Selected crystals that contain gallium: calculated minimum direct gaps

Values of minimum direct gaps are given for 8 crystals that contain gallium. They were obtained from PBEsol+D3(BJ) calculations run in VASP 6.6.1. Before the calculations reported here, each structure was relaxed using PBEsol. Unlike the other columns, the mean atomic mass requires no calculation beyond the formula.

| crystal | mean atomic mass (u) | minimum direct gap (eV) |
|---|---|---|
| AlGa4As5 (R3m) | 68.0 | 0.60 |
| Ga5InN6 (Cm) | 45.6 | 1.25 |
| MgGa2GeN4 (I-4) | 36.6 | 1.96 |
| GaAlAs2 (Pmc2_1) | 61.6 | 0.94 |
| AlGa4N5 (R3m) | 37.6 | 2.02 |
| GaAlP2 (P3m1) | 39.7 | 1.57 |
| GaAs (zinc blende) | 72.3 | 0.31 |
| Ga2O3 (C2/m) | 37.5 | 2.23 |

The table shows a broad inverse relation between minimum direct gap and mean atomic mass: a larger minimum direct gap usually accompanies a lower mean atomic mass. A deviation: AlGa4N5 has minimum direct gap 2.02 eV and mean atomic mass 37.6 u, while MgGa2GeN4 has minimum direct gap 1.96 eV and mean atomic mass 36.6 u. Although the minimum direct gap of AlGa4N5 is larger, its mean atomic mass is higher. Ga2O3 has the largest minimum direct gap in the table, 2.23 eV. The smallest is that of GaAs, 0.31 eV. The 3 crystals that contain arsenic have a mean minimum direct gap of 0.62 eV, the remaining ones 1.81 eV.